### Crystals of three elements: volume per atom and density

This table lists the volume per atom and density of 18 crystals of three elements, calculated with Stillinger-Weber in LAMMPS 22 Jul 2025. The mean atomic mass is not a calculated result. It follows directly from the chemical formula.

```
crystal   structure  volume per atom (Å³)  density (g/cm³)  mean atomic mass (u)
ZnHg4Te5        R3m                  32.5              7.7                150.57
Cd3HgTe4         Cm                  33.9              6.4                131.03
ZnCd5Te6       P3m1                  32.9              5.9                116.09
ZnCd3Te4         Cm                  32.5              5.8                114.13
Cd3HgSe4       P3m1                  27.8              6.4                106.71
Cd4HgSe5       P3m1                  27.8              6.2                104.51
CdHg2S3        C222                  25.0              6.7                101.63
Cd6TeSe5         R3                  28.7              5.8                 99.74
ZnCd3Se4       P3m1                  26.3              5.7                 89.81
Cd4SeS3        Pmm2                  25.5              5.1                 78.10
Cd4SeS3         R3m                  25.5              5.1                 78.10
ZnCd7S8          Cm                  24.2              4.8                 69.30
ZnCd3S4          Pm                  23.5              4.7                 66.36
Zn4Se3S       P-43m                  22.1              5.0                 66.31
CdZnS2        F-43m                  22.2              4.5                 60.48
Zn2SeS        I-42m                  21.4              4.7                 60.45
Zn4SeS3        Amm2                  20.8              4.4                 54.58
Zn5SeS4       I-4m2                  20.4              4.3                 53.41
```

ZnHg4Te5 shows the highest density in the set, 7.7 g/cm³, while Zn5SeS4 shows the lowest, 4.3 g/cm³. The density and the mean atomic mass broadly increase together: where the density is higher, the mean atomic mass is usually higher. CdHg2S3 and ZnCd5Te6 run against the tendency: with a density of 6.7 g/cm³ against 5.9 g/cm³, CdHg2S3 has the higher density, whereas its mean atomic mass, 101.63 u against 116.09 u, is lower. Compared with CdHg2S3, ZnCd5Te6 has heavier atoms, yet a lower density. The explanation is its volume per atom of 32.9 Å³, which exceeds the 25.0 Å³ of CdHg2S3. Another exception is found for Cd4HgSe5 and ZnCd3Te4. Of the two, Cd4HgSe5 has the higher density, at 6.2 g/cm³ against 5.8 g/cm³, while its mean atomic mass (104.51 u) is lower than that of ZnCd3Te4 (114.13 u). Although its atoms are heavier, ZnCd3Te4 is the less dense of the two, because they take up more room: 32.5 Å³ per atom against 27.8 Å³ for Cd4HgSe5. Averaged over the 5 crystals that contain mercury, the density is 6.7 g/cm³, while the remaining crystals average 5.1 g/cm³.